Crystals of the CdI2 type: computed density of states near the Fermi level, lattice parameter a and density

The table below lists the density of states near the Fermi level, lattice parameter a and density of 6 crystals of the CdI2 type, calculated with AM05 in SIESTA. The mean atomic mass in the table is not a result of the calculations but follows directly from the formula.

| crystal | DOS within 0.2 eV of the Fermi level (states/eV per atom) | a (Å) | mean atomic mass (u) | density (g/cm³) |
|---|---|---|---|---|
| WMo2 | 0.55 | 4.44 | 125 | 13.44 |
| PtTe2 | 0.44 | 4.06 | 150 | 10.04 |
| Nb2C | 0.48 | 3.11 | 66 | 7.94 |
| Ta2C | 0.24 | 3.09 | 125 | 15.29 |
| NbMo2 | 0.89 | 3.03 | 95 | 9.58 |
| V2C | 0.50 | 2.86 | 38 | 5.94 |

The smallest lattice parameter a is obtained for V2C (2.86 Å) and the largest lattice parameter a for WMo2 (4.44 Å). A larger lattice parameter a mostly goes together with a higher mean atomic mass in this table. Exceptions exist, such as WMo2 compared with PtTe2. The lattice parameter a of WMo2 (4.44 Å) is larger than that of PtTe2 (4.06 Å), but its mean atomic mass (125 u) is lower than 150 u. The mean lattice parameter a is 3.02 Å for the 3 crystals that contain carbon and 3.84 Å for all others in the table.